For 9 crystals that contain molybdenum, the densities of states near the Fermi level were calculated with PBE using Elk, and the results are collected in the table below. The geometries used here were obtained from an earlier relaxation with LDA. The mean atomic mass column is taken from the formula rather than from the calculations.

```
crystal           DOS within 0.2 eV of the Fermi level (states/eV per atom)  mean atomic mass (u)
Ru5Mo (Cm)                                                            0.828                   100
ZrRu2MoN2 (P4mm)                                                      0.777                    70
HfRu2MoN2 (P4mm)                                                      0.753                    84
TaMo7 (C2/m)                                                          0.546                   107
WMo (Cmmm)                                                            0.524                   140
Nb2W2Mo (C2/m)                                                        0.506                   130
WMoN2 (Pmm2)                                                          0.501                    77
TiMo7 (C2/m)                                                          0.494                    90
MoSiC2 (P6_3mc)                                                       0.347                    37
```

Of the crystals listed, Ru5Mo has the highest density of states near the Fermi level (0.828 states/eV per atom) and MoSiC2 the lowest (0.347 states/eV per atom). The density of states near the Fermi level does not appear to follow the mean atomic mass in any consistent way here.